For 17 crystals of space group F-43m, we calculated the Debye temperature and elastic constant C11 with PET-MAD-S 1.6, using UPET 0.3.1. The results are collected in the table below.

| crystal | elastic Debye temperature (K) | C11 (GPa) |
|---|---|---|
| TiCu4Ru | 443.08 | 298.8 |
| Li2AlRu | 413.84 | 111.2 |
| Li2AlRh | 410.78 | 109.3 |
| Zn4SO7 | 390.29 | 162.6 |
| TiCu4Ag | 384.73 | 196.3 |
| Zn4TeO7 | 359.19 | 159.5 |
| Cu4AgSn | 287.91 | 157.7 |
| TiAlIrW | 279.14 | 239.2 |
| InCu4Sn | 249.97 | 120.3 |
| In5AuS8 | 238.30 | 88.3 |
| Na2CdGe | 237.98 | 47.9 |
| Al5AgTe8 | 210.85 | 66.9 |
| KAgSnF6 | 200.69 | 74.3 |
| CaHfZnIr | 199.48 | 155.8 |
| Ta4AlTe4Se4 | 167.08 | 69.8 |
| MoTeS | 163.79 | 59.5 |
| CsNaGeBr6 | 133.58 | 28.5 |

As a rule, though not without exceptions, the crystals with the higher Debye temperatures also show the higher elastic constants C11. Li2AlRu runs against this trend. Its Debye temperature is higher than that of TiAlIrW (413.84 K against 279.14 K), yet its elastic constant C11 is lower (111.2 GPa against 239.2 GPa). Taking only the 3 crystals that contain titanium, the mean Debye temperature comes to 368.98 K. Over all other entries it is 261.69 K.